A table of calculated change in volume per atom and distance to the site's neighbours for point defects in crystals that contain beryllium

Using Quantum ESPRESSO 7.5 and PBE, we determined the change in volume per atom and distance to the site's neighbours of 7 point defects in crystals that contain beryllium. The table summarizes these results.

| crystal | crystal structure | defect | change in volume (%) | mean distance to neighbours (Å) |
|---|---|---|---|---|
| TiBeCo2 | Heusler | 25% W | 1.2 | 2.43 |
| BeSnAs2 | R3m | Sb-doped, cell of 28 atoms | 0.5 | 2.68 |
| ZnBeO2 | P3m1 | 16.7% In | 3.3 | 2.19 |
| ZnBe4Pd | F-43m | Ni-doped, cell of 24 atoms | -1.5 | 2.54 |
| Be3HgS4 | Cm | 8.33% Ga | 3.1 | 2.45 |
| CsBe2BO3F2 | R32 | Si-doped, cell of 36 atoms | 2.2 | 1.64 |
| Mg2BeCd2Te5 | R3m | As-doped, cell of 30 atoms | -1.9 | 2.56 |

Crystals with a larger change in volume per atom mostly showed a smaller distance to the site's neighbours. The comparison of Sb-doped BeSnAs2 with Ni-doped ZnBe4Pd ran counter to this: a change in volume per atom of 0.5 % against -1.5 % came with a distance to the site's neighbours of 2.68 Å against 2.54 Å, so the distance to the site's neighbours of Sb-doped BeSnAs2 was larger. The largest distance to the site's neighbours in the table was found for Sb-doped BeSnAs2, at 2.68 Å, and the smallest for Si-doped CsBe2BO3F2, at 1.64 Å.